## Table of mean nearest-neighbour distance, density and formation energy for crystals that contain hafnium

Below are 11 crystals that contain hafnium with their mean nearest-neighbour distance, density and formation energy. I computed every value in MACE 0.3.16 at the MACE-MPA-0 level.

| crystal | structure | mean nearest-neighbour distance (Å) | density (g/cm³) | formation energy (eV/atom) |
|---|---|---|---|---|
| Hf2Ni2Sn | P4/mbm | 2.6344 | 11.67 | -0.5624 |
| HfPbO3 | I4/mcm | 2.2104 | 10.14 | -2.7276 |
| LuHfNO2 | Pmma | 2.0699 | 9.88 | -2.5253 |
| Zr5HfN6 | P-6m2 | 2.2939 | 8.17 | -1.7107 |
| HfTi3O8 | Immm | 1.9747 | 5.57 | -3.2963 |
| HfTiSn2O6 | Pmm2 | 2.0230 | 6.53 | -2.5470 |
| Zr3HfSi4 | Pm | 2.5833 | 6.71 | -0.9195 |
| HfTiTa2Si8 | Cm | 2.5069 | 7.55 | -0.4669 |
| HfCd3 | I4/mmm | 3.0598 | 10.09 | 0.0575 |
| La2Hf2O7 | Fd-3m | 2.1637 | 7.87 | -3.7744 |
| HfMoN | P3m1 | 2.1697 | 11.92 | -0.7716 |

On the whole, a larger mean nearest-neighbour distance goes with a higher formation energy in this table. This does not hold for HfPbO3 and LuHfNO2: HfPbO3 has the larger mean nearest-neighbour distance of the two, 2.2104 Å against 2.0699 Å, and still the lower formation energy, -2.7276 eV/atom against -2.5253 eV/atom.

I should point out that these calculations say nothing about whether every crystal listed can actually be made. Some are known only on paper.